For 11 elemental crystals, the table gives the density and volume per atom as obtained from PBEsol+D3 calculations carried out with Quantum ESPRESSO.

```
crystal,density (g/cm³),volume per atom (Å³)
Pt (fcc),22.02,14.71
Pt (bcc),21.79,14.87
Hf (fcc),14.10,21.02
Cu (Cmcm),9.10,11.59
Nb (bcc),9.02,17.10
Nb (fcc),8.75,17.63
Sb (fcc),7.90,25.60
Sb (Pm-3m),7.08,28.54
Ga (I4/mmm),6.74,17.19
As (Pm-3m),6.44,19.33
Na (bcc),1.06,35.98
```

Of the crystals listed, Na has the largest volume per atom, 35.98 Å³, and Cu the smallest, 11.59 Å³. The volume per atom and the density run roughly against each other: a larger volume per atom usually comes with a lower density. Hf and Ga go against this trend. Hf has the larger volume per atom of the two (21.02 Å³ against 17.19 Å³), yet its density, 14.10 g/cm³, is higher than that of Ga, 6.74 g/cm³. For Hf the volume per atom is the larger, yet its density is the higher. This follows from its heavier atoms, with a mean atomic mass of 178.49 u compared with 69.72 u for Ga. Dividing mass by volume, the larger mass outweighs the larger volume.